Summary of defect formation energy, outward shift of the neighbours and maximum shift of a host atom for point defects in crystals that contain oxygen

This memo reports the defect formation energy, outward shift of the neighbours and maximum shift of a host atom of 10 point defects in crystals that contain oxygen. All values were calculated with PBE using VASP 6.6.1.

```
crystal    crystal structure                                      defect  defect formation energy (eV)  mean outward shift of neighbours (Å)  max. shift of a host atom (Å)
NaLiO               P6_3/mmc                Na vacancy, cell of 23 atoms                          2.24                                 -0.09                            0.3
In2CdO4               spinel                 O vacancy, cell of 27 atoms                          3.53                                 -0.07                            0.3
ZrHfO4                    Pc   O vacancy (site 1 of 4), cell of 23 atoms                          6.20                                  0.00                            0.1
GaInCdO4                Imma         Cd-on-In antisite, cell of 28 atoms                          2.81                                  0.07                            0.1
Ba2ZrTiO6              Fm-3m                 O vacancy, cell of 29 atoms                          5.92                                  0.10                            0.1
BaZrO3                I4/mcm                Zr vacancy, cell of 29 atoms                         16.08                                  0.10                            0.1
SiGe2SnO8               Cmm2  Ge vacancy (site 1 of 2), cell of 23 atoms                          9.91                                  0.10                            0.2
Li2TaNbO6                 R3  Li vacancy (site 2 of 2), cell of 39 atoms                          4.97                                  0.12                            0.2
Li2ZrMoO6                 R3         Zr-on-Mo antisite, cell of 40 atoms                          0.67                                  0.15                            0.2
RuBiO3                   R3c         Bi-on-Ru antisite, cell of 30 atoms                          0.15                                  0.19                            0.4
```

Within this set of crystals, the defect formation energy shows no evident dependence on the outward shift of the neighbours. The largest outward shift of the neighbours in the table belongs to the Bi-on-Ru antisite in RuBiO3 (0.19 Å). The smallest belongs to the Na vacancy in NaLiO (-0.09 Å). Defect energies are stated for neutral defects, with atoms exchanged with the pure elements.